### Crystals that contain chromium: formation energy and density of states near the Fermi level

Calculations with VASP at the PBE level furnish the formation energy and density of states near the Fermi level of the 13 crystals that contain chromium collected in the following table.

```json
[
  {"crystal": "LaCrSO2 (P4/mmm)", "formation energy (eV/atom)": -1.9858, "DOS within 0.2 eV of the Fermi level (states/eV per atom)": 0.349},
  {"crystal": "V2CrO6 (I-42m)", "formation energy (eV/atom)": -1.9151, "DOS within 0.2 eV of the Fermi level (states/eV per atom)": 0.497},
  {"crystal": "MnCrO3 (R-3)", "formation energy (eV/atom)": -1.7746, "DOS within 0.2 eV of the Fermi level (states/eV per atom)": 0.567},
  {"crystal": "TiCrS3 (R3c)", "formation energy (eV/atom)": -1.0119, "DOS within 0.2 eV of the Fermi level (states/eV per atom)": 0.411},
  {"crystal": "V2CrWN2 (P4mm)", "formation energy (eV/atom)": -0.6827, "DOS within 0.2 eV of the Fermi level (states/eV per atom)": 0.506},
  {"crystal": "Cr3Si (Pm-3n)", "formation energy (eV/atom)": -0.3459, "DOS within 0.2 eV of the Fermi level (states/eV per atom)": 0.712},
  {"crystal": "CrMoB4 (P6/mmm)", "formation energy (eV/atom)": -0.3331, "DOS within 0.2 eV of the Fermi level (states/eV per atom)": 0.484},
  {"crystal": "TiCr3Si4 (R3)", "formation energy (eV/atom)": -0.3330, "DOS within 0.2 eV of the Fermi level (states/eV per atom)": 0.710},
  {"crystal": "Cr6AlSi (Pm-3)", "formation energy (eV/atom)": -0.2088, "DOS within 0.2 eV of the Fermi level (states/eV per atom)": 0.733},
  {"crystal": "Ti4CrFe2Cu (R3m)", "formation energy (eV/atom)": -0.1988, "DOS within 0.2 eV of the Fermi level (states/eV per atom)": 0.827},
  {"crystal": "CrFeAs (P-62m)", "formation energy (eV/atom)": -0.0957, "DOS within 0.2 eV of the Fermi level (states/eV per atom)": 0.925},
  {"crystal": "CrW4 (R-3m)", "formation energy (eV/atom)": 0.0584, "DOS within 0.2 eV of the Fermi level (states/eV per atom)": 0.547},
  {"crystal": "NbCr (R-3m)", "formation energy (eV/atom)": 0.4231, "DOS within 0.2 eV of the Fermi level (states/eV per atom)": 1.135}
]
```

Taken as a whole, the table shows the density of states near the Fermi level increasing with the formation energy, albeit not in every case. The tendency does not hold for CrMoB4 and MnCrO3. Although the formation energy of CrMoB4 is higher (-0.3331 eV/atom as against -1.7746 eV/atom), its density of states near the Fermi level of 0.484 states/eV per atom is lower than the 0.567 states/eV per atom of MnCrO3. The 3 crystals that contain oxygen have a mean density of states near the Fermi level of 0.471 states/eV per atom, the remainder one of 0.699 states/eV per atom. Not all of these crystals need be obtainable in practice, and calculations of this sort cannot settle the matter. Some exist only on paper.